This table lists the maximum atomic spin moment and density of states near the Fermi level of 15 point defects in crystals that contain iron, as calculated with PBE in CP2K. Relaxation of the structures had been done with PBEsol in advance.

```
crystal    crystal structure                                              defect  max. spin moment of an atom (μB)  DOS within 0.4 eV of the Fermi level (states/eV per atom)
CrFeRh2               I4/mmm                                            12.5% Ir                               0.0                                                      1.465
FeCo2Ni               P4/mmm                                              25% Al                               2.7                                                      0.956
ZrFe2            cubic Laves                                              25% Ta                               1.8                                                      0.912
LuFe2            cubic Laves                          Zn-doped, cell of 24 atoms                               2.0                                                      0.873
Fe3CoNi2                P3m1                                            16.7% Pt                               2.8                                                      0.849
Fe2B                  I4/mcm                                              25% Mn                               1.9                                                      0.831
Fe2Co3Ni3              P-4m2                                            16.7% Li                               2.8                                                      0.820
FeNi2Ge               P4/mmm                                              25% Bi                               2.4                                                      0.818
Fe8Co3Ni               Pm-3m                          Ge-doped, cell of 24 atoms                               2.8                                                      0.801
GaFe6Bi                P-6m2          Fe vacancy (site 2 of 2), cell of 23 atoms                               2.5                                                      0.711
YAl8Fe4               I4/mmm  Fe-on-Al antisite (14-fold site), cell of 26 atoms                               2.6                                                      0.582
AlFe3H                 Pm-3m                                              25% Cd                               2.3                                                      0.580
Fe3CoB4                 Amm2                    C interstitial, cell of 25 atoms                               1.0                                                      0.574
SrFeCO2               P4/mmm                                             16.7% N                               2.4                                                      0.356
BaYFeCuO5               P4mm                                               20% N                               2.8                                                      0.264
```

There is no clear link between maximum atomic spin moment and density of states near the Fermi level among these crystals.